### Current results on distance to the site's neighbours and maximum gap near the Fermi level for silicon-doped crystals

In this round I calculated distance to the site's neighbours and maximum gap near the Fermi level for 12 silicon-doped crystals using VASP with r2SCAN, and I list the values here.

```
crystal    crystal structure                      defect  mean distance to neighbours (Å)  max. gap near the Fermi level (eV)
C                    diamond  Si-doped, cell of 54 atoms                             1.72                                 4.0
B6P5N                     Cm  Si-doped, cell of 48 atoms                             1.83                                 1.3
ZnSnO3                   R3c  Si-doped, cell of 40 atoms                             1.85                                 2.0
BP                  wurtzite  Si-doped, cell of 36 atoms                             2.01                                 1.0
CuBS2                  I-42d  Si-doped, cell of 32 atoms                             2.15                                 1.9
Al2BP3                  P3m1  Si-doped, cell of 24 atoms                             2.24                                 1.2
Al2GaAsP2               Imm2  Si-doped, cell of 30 atoms                             2.33                                 1.7
B2SbAs                   R3m  Si-doped, cell of 32 atoms                             2.39                                 0.5
Al7GaAs8               P-4m2  Si-doped, cell of 32 atoms                             2.41                                 1.7
BaHfN2                P4/nmm  Si-doped, cell of 32 atoms                             2.54                                 0.5
Al2GaSb3                P3m1  Si-doped, cell of 36 atoms                             2.65                                 0.4
Al5GaSb6                P3m1  Si-doped, cell of 36 atoms                             2.66                                 0.7
```

Si-doped Al5GaSb6 comes out with the largest distance to the site's neighbours in the table, 2.66 Å, while the smallest distance to the site's neighbours, 1.72 Å, belongs to Si-doped C. I see a general tendency for a larger maximum gap near the Fermi level to go with a smaller distance to the site's neighbours. The trend fails for Si-doped Al7GaAs8 and Si-doped BP. Si-doped Al7GaAs8 leads in maximum gap near the Fermi level, 1.7 eV to 1.0 eV, and yet its distance to the site's neighbours of 2.41 Å is larger than the 2.01 Å of Si-doped BP. Among the crystals that contain antimony, 3 in all, the distance to the site's neighbours averages 2.57 Å, against 2.12 Å for the others.